Listed below are 10 point defects in crystals that contain oxygen, each with its outward shift of the neighbours, maximum shift of a host atom and maximum gap near the Fermi level as calculated with PBEsol in VASP 6.6.1.

| crystal | crystal structure | defect | mean outward shift of neighbours (Å) | max. shift of a host atom (Å) | max. gap near the Fermi level (eV) |
|---|---|---|---|---|---|
| MnWO4 | P2/c | O vacancy (next to 1 Mn and 2 W), cell of 23 atoms | 0.007 | 0.140 | 0.3 |
| AlGaIn2O6 | P-6m2 | In-on-Ga antisite, cell of 40 atoms | 0.122 | 0.126 | 1.7 |
| La4Se3O4 | Amm2 | Se vacancy (5-fold site), cell of 32 atoms | -1.245 | 1.317 | 1.1 |
| MgZnO2 | R-3m | Mg-on-Zn antisite, cell of 28 atoms | -0.024 | 0.025 | 2.7 |
| HfTiO4 | C2/m | Hf-on-Ti antisite, cell of 36 atoms | 0.078 | 0.104 | 2.9 |
| Li2TaNbO6 | R-3 | Ta-on-Nb antisite, cell of 40 atoms | 0.003 | 0.007 | 2.9 |
| HfTi3O8 | P-4m2 | Hf vacancy, cell of 47 atoms | 0.176 | 0.545 | 1.7 |
| ZrHf2TiO8 | P2 | Ti-on-Hf antisite (site 2 of 2), cell of 36 atoms | -0.077 | 0.111 | 2.7 |
| AlFeBi2O6 | R3 | Fe vacancy, cell of 39 atoms | 0.134 | 0.315 | 0.2 |
| Li2TiSiO5 | P4/nmm | Si vacancy, cell of 35 atoms | -0.211 | 0.394 | 2.2 |

As a rule, the maximum shift of a host atom tends to be smaller where the maximum gap near the Fermi level is larger. Against this tendency, the Hf vacancy in HfTi3O8 has a larger maximum gap near the Fermi level than the O vacancy in MnWO4 (1.7 eV against 0.3 eV) but a larger maximum shift of a host atom (0.545 Å against 0.140 Å).